A table of maximum zone-centre phonon frequency without LO shift and mean nearest-neighbour distance for crystals that contain selenium

This table covers 16 crystals that contain selenium. For each, it gives the maximum zone-centre phonon frequency without LO shift and mean nearest-neighbour distance, calculated with PBEsol in VASP.

| crystal | max. phonon at Γ, no LO shift (cm⁻¹) | mean nearest-neighbour distance (Å) |
|---|---|---|
| Ta2Se5 (Pmmn) | 345 | 2.3815 |
| Zn4CdSe2S3 (R3m) | 336 | 2.3687 |
| MgZn3Te2Se2 (P3m1) | 322 | 2.5287 |
| ZnCd3Se2S2 (P3m1) | 314 | 2.4894 |
| CaMg3Se4 (Cm) | 300 | 2.5900 |
| MgHgSe2 (R3m) | 270 | 2.5983 |
| Na6SeS2 (I4/mmm) | 257 | 2.8441 |
| SnPb4Se3S2 (R-3m) | 221 | 2.9726 |
| ZnHgSe2 (R3m) | 209 | 2.4988 |
| Ge3SeS2 (I4/mmm) | 195 | 2.6531 |
| Mn2TeSe (P-6m2) | 183 | 2.6629 |
| Cd4Te3Se (P3m1) | 183 | 2.7438 |
| Cd3PbSe4 (Amm2) | 176 | 2.6747 |
| Hg3Te2Se (Imm2) | 164 | 2.7177 |
| ZnPb2TeSe2 (I4/mmm) | 156 | 2.8046 |
| GePbTeSe (R3m) | 153 | 2.9121 |

For mean nearest-neighbour distance, SnPb4Se3S2 stands at the top with 2.9726 Å. Zn4CdSe2S3 stands at the bottom with 2.3687 Å. In most cases, a higher maximum zone-centre phonon frequency without LO shift goes with a smaller mean nearest-neighbour distance. Compare SnPb4Se3S2 with Cd3PbSe4. The maximum zone-centre phonon frequency without LO shift of SnPb4Se3S2 is higher, at 221 cm⁻¹ against 176 cm⁻¹. But its mean nearest-neighbour distance is larger, at 2.9726 Å against 2.6747 Å.